Collected here are 8 films that contain selenium together with their band gap, ionisation energy and electron affinity, as calculated in GPAW with WC. The crystal structures had been relaxed beforehand with a different method, PBEsol.

| crystal | crystal structure | film | band gap (eV) | ionisation energy (eV) | electron affinity (eV) |
|---|---|---|---|---|---|
| HgSe(110) | – | 9 Å, Se at the surface | 0.56 | 5.291 | 4.73 |
| Bi2Se3(100) | Pnma | 5.8 Å | 0.93 | 5.447 | 4.51 |
| InCuSe2(110) | I-42d | 6.1 Å | 0.69 | 4.991 | 4.30 |
| Sn2PbSe3(001) | – | 9 Å, Sn at the surface | 0.23 | 4.327 | 4.09 |
| MgCdSe2(11-20) | R3m | 6.4 Å | 2.00 | 5.823 | 3.83 |
| ZnSe(10-10) | wurtzite | 6.9 Å | 1.89 | 5.720 | 3.83 |
| Ge3TeSeS(11-20) | P3m1 | 4.0 Å | 0.98 | 4.769 | 3.79 |
| MgZnSe2(11-20) | R3m | 10.2 Å | 2.14 | 5.907 | 3.77 |

The largest electron affinity belongs to HgSe(110) (4.73 eV) and the smallest to MgZnSe2(11-20) (3.77 eV). The band gap and the electron affinity largely run against each other: a larger band gap usually comes with a smaller electron affinity. Not every pair fits, however. Compared with Sn2PbSe3(001), Bi2Se3(100) has the larger band gap, 0.93 eV against 0.23 eV, and still its electron affinity of 4.51 eV is larger than the 4.09 eV of Sn2PbSe3(001).